**Densities of states near the Fermi level for a set of crystals of space group P3m1**

For 6 crystals of space group P3m1, the densities of states near the Fermi level were calculated with PBEsol using FLEUR. The results are given below. Prior to these calculations, the structures were relaxed with r2SCAN. The mean atomic mass is not a calculated result but follows from the formula.

\begin{tabular}{lrr}
\hline
crystal & mean atomic mass (u) & DOS within 0.2 eV of the Fermi level (states/eV per atom) \\
\hline
In2Cu3Ag & 88.0 & 0.328 \\
Al2Cu3Ag & 58.7 & 0.310 \\
Ta2VWN4 & 81.6 & 0.256 \\
Ti2TaW3 & 138.0 & 1.083 \\
Ga2Cu3Ag & 73.0 & 0.296 \\
CoNiPdSi6 & 43.6 & 0.208 \\
\hline
\end{tabular}

Of the crystals listed, Ti2TaW3 has the highest density of states near the Fermi level (1.083 states/eV per atom) and CoNiPdSi6 the lowest density of states near the Fermi level (0.208 states/eV per atom). Crystals with a higher density of states near the Fermi level tend to have a higher mean atomic mass. The tendency does not hold for Al2Cu3Ag and Ta2VWN4. The density of states near the Fermi level of Al2Cu3Ag is higher, 0.310 states/eV per atom against 0.256 states/eV per atom, but its mean atomic mass, 58.7 u, is lower than that of Ta2VWN4, 81.6 u. Moving down the group in the series Al2Cu3Ag 0.310 states/eV per atom, Ga2Cu3Ag 0.296 states/eV per atom, In2Cu3Ag 0.328 states/eV per atom, the density of states near the Fermi level changes direction along the way.